This table lists maximum shift of a host atom and gap between filled and empty levels for 12 point defects in crystals that contain oxygen, all calculated with r2SCAN in VASP 6.6.1.

```
crystal     crystal structure                                             defect  max. shift of a host atom (Å)  gap between filled and empty levels (eV)
CaSiO3                    P-1          O vacancy (site 4 of 9), cell of 29 atoms                           0.15                                       3.7
SiGeO4                     Pc          O vacancy (site 4 of 4), cell of 23 atoms                           0.52                                       4.8
SrSiO3       cubic perovskite                   O interstitial, cell of 41 atoms                           0.69                                       4.2
BaTiO3                   Amm2                Ti-on-Ba antisite, cell of 30 atoms                           0.28                                       0.0
Rh2O3                    R-3c                       Rh vacancy, cell of 39 atoms                           0.17                                       0.2
MgZn2Cd3O6               P3m1  Cd-on-Zn antisite (site 1 of 2), cell of 36 atoms                           0.23                                       0.4
ZrHfO4                  P-4m2                  Zr interstitial, cell of 25 atoms                           0.19                                       1.2
Ta2O5                    Cmmm                  Au interstitial, cell of 29 atoms                           0.51                                       0.0
SnSiO4                   Cmmm                Si-on-Sn antisite, cell of 24 atoms                           0.23                                       2.9
ZrTiPb2O6                Pmm2                   H interstitial, cell of 31 atoms                           0.27                                       0.0
Na2SiO3                Cmc2_1          O vacancy (4-fold site), cell of 35 atoms                           0.29                                       4.1
MgZn3O4                 Pm-3m                Mg-on-Zn antisite, cell of 32 atoms                           0.03                                       2.0
```

Sorting by maximum shift of a host atom doesn't put gap between filled and empty levels in any recognisable order here. The maximum shift of a host atom of the O vacancy in SiGeO4 is 0.52 Å, that of the Au interstitial in Ta2O5 is 0.51 Å, so hardly any difference. Their gap between filled and empty levels, though, is 4.8 eV versus 0.0 eV. The range of maximum shift of a host atom runs from 0.03 Å for the Mg-on-Zn antisite in MgZn3O4 up to 0.69 Å for the O interstitial in SrSiO3.